Calculations with PBE, performed in CP2K, provide the work function, density of states near the Fermi level and maximum atomic spin moment of 6 films that contain ruthenium, which are shown in the table. All structures had first been relaxed using PBEsol, and these calculations start from the relaxed geometries.

| crystal | crystal structure | film | work function (eV) | DOS within 0.2 eV of the Fermi level (states/eV per atom) | max. spin moment of an atom (μB) |
|---|---|---|---|---|---|
| TiRuO4(100) | Cmmm | 6.5 Å | 5.753 | 0.68 | 0.0 |
| Al6Ni5Cu4Ru5(110) | – | 10 Å, Cu at the surface | 4.903 | 0.79 | 0.0 |
| Mn5Fe3Ru2B10(100) | – | 7 Å, Ru at the surface | 4.827 | 0.42 | 3.1 |
| CoRuSi2(001) | P2_1 | 13.7 Å | 4.585 | 0.47 | 0.7 |
| FeRu2Pb(110) | Heusler | 11.0 Å | 4.386 | 0.98 | 3.3 |
| AlCoRu(100) | I4mm | 7.1 Å | 4.218 | 0.93 | 1.5 |

A larger work function usually goes together with a smaller maximum atomic spin moment in this table. The comparison of Mn5Fe3Ru2B10(100) with CoRuSi2(001) runs against this pattern. Although Mn5Fe3Ru2B10(100) has a larger work function (4.827 eV versus 4.585 eV), its maximum atomic spin moment of 3.1 μB is larger than that of CoRuSi2(001) (0.7 μB).